### Computed values of lattice parameter a, transverse speed of sound and maximum zone-centre phonon frequency without LO shift for crystals of space group R3 that contain oxygen

Listed below are 11 crystals of space group R3 that contain oxygen with their lattice parameter a, transverse speed of sound and maximum zone-centre phonon frequency without LO shift. The values were calculated in SevenNet 0.13.0 at the SevenNet-l3i5 level.

| crystal | a (Å) | transverse speed of sound (km/s) | max. phonon at Γ, no LO shift (cm⁻¹) |
|---|---|---|---|
| Mg2TiGeO6 | 5.071 | 4.323 | 676.16 |
| ScAlGa2O6 | 5.078 | 4.109 | 659.42 |
| LuAl3O6 | 5.022 | 4.108 | 719.69 |
| YAlO3 | 5.205 | 3.952 | 640.82 |
| Sc2AlBiO6 | 5.390 | 3.422 | 645.90 |
| Li2NbPO6 | 4.972 | 3.128 | 789.00 |
| ScHfTiCuO6 | 5.254 | 2.878 | 633.23 |
| ScFeBi2O6 | 5.701 | 2.454 | 612.74 |
| Zn3TeO6 | 5.269 | 2.391 | 651.44 |
| MgZn3Cd2O6 | 5.904 | 2.382 | 542.92 |
| HfTiGaCuO6 | 5.222 | 2.260 | 642.05 |

No crystal in the table had a maximum zone-centre phonon frequency without LO shift above that of Li2NbPO6, which was 789.00 cm⁻¹, or below that of MgZn3Cd2O6, which was 542.92 cm⁻¹. In most cases, a higher maximum zone-centre phonon frequency without LO shift went with a smaller lattice parameter a. The tendency did not hold for Zn3TeO6 and YAlO3. Zn3TeO6 had a maximum zone-centre phonon frequency without LO shift of 651.44 cm⁻¹ and a lattice parameter a of 5.269 Å, while YAlO3 had 640.82 cm⁻¹ and 5.205 Å, so the higher maximum zone-centre phonon frequency without LO shift came with the larger lattice parameter a.